## Density and lattice parameter a of crystals with the spinel structure

For 11 crystals with the spinel structure, the density and lattice parameter a were calculated at the r2SCAN+rVV10 level using the unnamed plane-wave code. The results are collected in the following table.

\begin{tabular}{lrr}
\hline
crystal & density (g/cm³) & a (Å) \\
\hline
MnCr2S4 & 3.7 & 10.0921 \\
Na2MoO4 & 3.7 & 9.0159 \\
CoNi2O4 & 6.0 & 8.1223 \\
Al2CdS4 & 3.6 & 10.2684 \\
Cr2CdS4 & 4.3 & 10.2454 \\
Al2CoO4 & 4.5 & 8.0773 \\
ZnCr2S4 & 4.0 & 9.9669 \\
Ga2CoO4 & 6.1 & 8.3181 \\
Na2WO4 & 5.3 & 9.0358 \\
Fe2CoO4 & 5.2 & 8.4272 \\
V2CoO4 & 5.1 & 8.3641 \\
\hline
\end{tabular}

Crystals with a higher density tend to have a smaller lattice parameter a. An exception: Na2WO4 has a higher density than Al2CoO4 (5.3 g/cm³ and 4.5 g/cm³), but the lattice parameter a of Na2WO4, 9.0358 Å, is larger than that of Al2CoO4, 8.0773 Å.

Of the crystals in the table, 5 contain cobalt. Their mean density is 5.4 g/cm³, against 4.1 g/cm³ for the others. The highest density in the table belongs to Ga2CoO4, with 6.1 g/cm³. The lowest belongs to Al2CdS4, with 3.6 g/cm³.